**Films that contain cadmium: calculated mean nearest-neighbour distance and surface energy**

Covered here: 13 films that contain cadmium, each with its mean nearest-neighbour distance and surface energy as calculated by r2SCAN in VASP.

```
crystal	crystal structure	film	mean nearest-neighbour distance (Å)	surface energy (J/m²)
CdHg2Te3(11-20)	P3m1	9.2 Å	2.7777	0.2
Zn2CdO3(110)	I4/mmm	4.5 Å	2.1224	0.7
ZnCdHgTe3(010)	Imm2	4.5 Å	2.6779	0.2
CdPbTeSe(11-20)	R3m	6.4 Å	2.7605	0.2
Cd2SeS(11-20)	P3m1	4.2 Å	2.5002	0.3
CdZnS2(110)	I-42d	6.0 Å	2.3253	0.5
ZnCdO2(010)	Cm	6.8 Å	1.9723	1.0
Cd2TeSe(11-20)	P3m1	6.7 Å	2.6581	0.3
CdO(110)	rock salt	6.6 Å	2.2599	1.5
SrCd(110)	CsCl type	16.9 Å	3.4289	0.6
MgCdAsCl(11-20)	P3m1	8.8 Å	2.5173	0.3
Cd5SeS4(100)	Imm2	6.2 Å	2.5035	0.5
MgCdSeS(11-20)	P3m1	6.2 Å	2.4665	0.5
```

- Among all entries, SrCd(110) shows the largest mean nearest-neighbour distance (3.4289 Å) and ZnCdO2(010) the smallest (1.9723 Å).
- In general, a larger mean nearest-neighbour distance goes with a lower surface energy in this table.
- Consider SrCd(110) and Cd2SeS(11-20). Although the mean nearest-neighbour distance of SrCd(110) is larger (3.4289 Å against 2.5002 Å), its surface energy is higher: 0.6 J/m² against 0.3 J/m².